Crystals of space group C2: band gaps

We calculate the band gaps of 12 crystals of space group C2 with revPBE in Quantum ESPRESSO and collect the values in the table below. All structures were relaxed with PBE before these calculations. The formula alone fixes the mean atomic mass, so it is not a calculated result.

| crystal | mean atomic mass (u) | band gap (eV) |
|---|---|---|
| CdHg2Te3 | 149 | 0.83 |
| LaTa2AlO8 | 55 | 3.57 |
| Sn3Pb2C5 | 83 | 0.00 |
| Si3Pb2C5 | 56 | 1.70 |
| HfSiO4 | 45 | 4.90 |
| TiSiO4 | 23 | 3.84 |
| ScInSi2O7 | 30 | 3.62 |
| HfSi3O8 | 33 | 5.38 |
| SiGeO4 | 27 | 4.15 |
| HfSn3O8 | 55 | 2.68 |
| SnSiO4 | 35 | 3.05 |
| In4Ag3AuI4N4 | 96 | 0.00 |

The mean band gap is 3.90 eV for the 8 crystals that contain oxygen and 0.63 eV for all others. In most pairs of crystals, the one with the larger band gap has the lower mean atomic mass. HfSiO4 and ScInSi2O7 go against this tendency: HfSiO4 has the larger band gap (4.90 eV against 3.62 eV), yet its mean atomic mass is higher (45 u against 30 u). Likewise, HfSi3O8 shows a larger band gap than TiSiO4 (5.38 eV versus 3.84 eV) and still has a mean atomic mass (33 u) that is higher than that of TiSiO4 (23 u). revPBE usually gives band gaps smaller than the measured values.